## Crystals of space group P6_322 and their bulk modulus and lattice parameter a

Below you'll find the bulk modulus and lattice parameter a of 7 crystals of space group P6_322. Everything was calculated in UPET at the PET-OMAD-S level.

```
crystal  bulk modulus (GPa)   a (Å)
Al5W                    141  4.8646
Al5Mo                   127  4.8747
NbAl5                   103  4.9500
LiTaO3                  184  4.9647
Nb3CN2                  299  5.1906
Nb3C2N                  292  5.2510
Hf3CN2                  228  5.4629
```

Roughly speaking, crystals with a larger lattice parameter a tend to have a higher bulk modulus too. It doesn't hold for NbAl5 compared with Al5W. Its lattice parameter a is larger (4.9500 Å against 4.8646 Å), yet its bulk modulus, at 103 GPa, is lower than that of Al5W, at 141 GPa. Likewise, for Hf3CN2 and Nb3CN2 the lattice parameter a is larger for Hf3CN2 (5.4629 Å vs. 5.1906 Å), while the bulk modulus of Hf3CN2 is lower, 228 GPa against 299 GPa. The lattice parameter a of NbAl5 is 4.9500 Å, that of LiTaO3 is 4.9647 Å, so hardly any difference. Their bulk modulus, though, is 103 GPa versus 184 GPa. The largest lattice parameter a in the table belongs to Hf3CN2, at 5.4629 Å, and the smallest to Al5W, at 4.8646 Å.